Minimum direct gap, mean nearest-neighbour distance, surface energy and ionisation energy of films that contain tin

For 16 films that contain tin, the minimum direct gap, mean nearest-neighbour distance, surface energy and ionisation energy were calculated with PBEsol, using VASP 6.6.1, and are listed in the table.

```
crystal         crystal structure    film  minimum direct gap (eV)  mean nearest-neighbour distance (Å)  surface energy (J/m²)  ionisation energy (eV)
ZnSnO3(001)                  C2/m   7.5 Å                    1.777                                1.953                  0.921                     7.7
GeSnO4(001)                P2_1/c  10.2 Å                    1.001                                1.880                  1.461                     7.3
Cs2SnCl6(110)               Fm-3m   7.3 Å                    2.926                                2.679                  0.093                     7.2
SnS2(110)                   I-42d   6.1 Å                    1.175                                2.443                  0.294                     6.5
Mg2Sn3O8(100)                C2/m  14.8 Å                    2.604                                2.016                  0.547                     6.4
HfZn2SnO6(010)             P2_1/c   5.4 Å                    1.698                                1.941                  1.166                     6.3
ZrSnS4(110)                  Imma  10.3 Å                    1.103                                2.449                  0.384                     6.2
Cd2SnO4(010)                 Pbam  10.0 Å                    0.685                                2.104                  0.928                     6.0
Si2SnN4(010)               P2_1/m   7.6 Å                    0.166                                1.742                  2.065                     5.7
SnS(110)                     Pnma   5.6 Å                    1.069                                2.511                  0.479                     5.2
Sn2PbO3(010)               P2_1/m   3.9 Å                    1.630                                2.123                  0.451                     5.0
MgSnSb2(11-20)                R3m   9.3 Å                    0.435                                2.767                  0.415                     4.8
ZnSnSb2(110)                I-42d   4.4 Å                    0.810                                2.655                  0.467                     4.8
SnPbSeS(11-20)                R3m   6.3 Å                    0.671                                2.641                  0.465                     4.3
PbSnS2(110)                P4/mmm  11.7 Å                    0.952                                2.633                  0.166                     4.2
Sn4PbSe5(110)              I4/mmm   6.0 Å                    0.557                                2.742                  0.151                     4.0
```

On the whole, the ionisation energy and the minimum direct gap rise together: a higher ionisation energy mostly goes with a larger minimum direct gap. One exception is Si2SnN4(010). Its ionisation energy of 5.7 eV is higher than the 4.2 eV of PbSnS2(110), but its minimum direct gap, 0.166 eV, is smaller than that of PbSnS2(110), 0.952 eV. The same kind of exception appears for GeSnO4(001) and HfZn2SnO6(010). Of the two, GeSnO4(001) has the higher ionisation energy, 7.3 eV against 6.3 eV, but its minimum direct gap is smaller: 1.001 eV against 1.698 eV for HfZn2SnO6(010). At 2.926 eV, the minimum direct gap of Cs2SnCl6(110) is the largest in the set. At the other end is Si2SnN4(010), with 0.166 eV. The ionisation energy of GeSnO4(001), 7.3 eV, is close to the 7.2 eV of Cs2SnCl6(110). Their values of the minimum direct gap are well apart, 1.001 eV and 2.926 eV.